UPET was used to calculate longitudinal speed of sound, elastic constant C44 and lattice parameter a at the PET-OMat-S level for 9 crystals with the cubic Laves structure, and the table reports the values obtained.

```
crystal,longitudinal speed of sound (km/s),C44 (GPa),a (Å)
HfZn2,4.4,68.65,7.35
Co2W,5.3,126.05,6.60
HfNi2,4.7,80.99,6.90
YAl2,6.4,58.43,7.88
ThFe2,2.8,16.03,7.37
MnCo2,5.4,73.82,6.66
Ti2Ta,3.9,8.28,7.47
CaPd2,4.4,45.85,7.74
TaNb2,4.6,42.02,7.68
```

In general, where the elastic constant C44 is higher, the longitudinal speed of sound is higher too. The tendency does not hold for HfNi2 compared with YAl2. Although the elastic constant C44 of HfNi2 is higher (80.99 GPa against 58.43 GPa), its longitudinal speed of sound, 4.7 km/s, is lower than the 6.4 km/s of YAl2. Longitudinal speed of sound ranges from 2.8 km/s for ThFe2 to 6.4 km/s for YAl2.